Films with (110) faces that contain chlorine: computed ionisation energy, minimum direct gap, electron affinity and surface energy

Below are the ionisation energy, minimum direct gap, electron affinity and surface energy of 18 films with (110) faces that contain chlorine. These were computed, not measured. We used PBE as run in VASP.

```
crystal         crystal structure    film  ionisation energy (eV)  minimum direct gap (eV)  electron affinity (eV)  surface energy (J/m²)
Cs2PbCl6(110)               Fm-3m  11.5 Å                   7.253                    1.396                   5.857                  0.075
AgCl(110)               rock salt  11.9 Å                   5.731                    1.077                   4.659                  0.260
CsKSnCl6(110)               F-43m  14.9 Å                   7.236                    2.657                   4.579                  0.062
ZnCl2(110)                  I-42d   8.3 Å                   7.709                    3.722                   3.987                  0.208
Cs2KScCl6(110)              Fm-3m  11.7 Å                   6.593                    3.705                   2.888                  0.168
NaCl(110)               rock salt   6.0 Å                   6.087                    4.004                   2.083                  0.338
RbNaICl(110)                 P4mm   6.5 Å                   5.913                    4.056                   1.863                  0.091
Li2BrCl(110)               P4/mmm   5.3 Å                   6.979                    5.401                   1.668                  0.071
LiCl(110)               rock salt   9.1 Å                   6.683                    5.037                   1.646                  0.315
CsTlBrCl(110)                P4mm   6.9 Å                   5.221                    3.652                   1.569                  0.060
K2BrCl(110)                P4/mmm   6.6 Å                   6.125                    4.596                   1.530                  0.104
Rb2BrCl(110)               P4/mmm  14.5 Å                   5.369                    3.868                   1.501                  0.149
K2NaCl3(110)               I4/mmm   6.2 Å                   6.301                    4.817                   1.484                  0.102
CsCl(110)               rock salt   7.5 Å                   5.290                    3.848                   1.442                  0.193
KCl(110)                CsCl type   8.1 Å                   5.526                    4.117                   1.408                  0.184
BaCl2(110)               fluorite  12.9 Å                   6.126                    4.745                   1.382                  0.250
RbKCl2(110)                P4/mmm   9.8 Å                   6.047                    4.733                   1.315                  0.106
Cs3K2Cl5(110)              P4/mmm   8.6 Å                   5.326                    4.116                   1.210                  0.137
```

Knowing the minimum direct gap did not help to predict the surface energy here. The two were not clearly related. Among the crystals that contain bromine, 4 in all, the surface energy averaged 0.096 J/m². The remaining crystals averaged 0.178 J/m².

By minimum direct gap, BaCl2(110) and RbKCl2(110) were almost twins, with 4.745 eV and 4.733 eV. By surface energy they were not, with 0.250 J/m² and 0.106 J/m². The surface energy ranged from 0.060 J/m² for CsTlBrCl(110) to 0.338 J/m² for NaCl(110).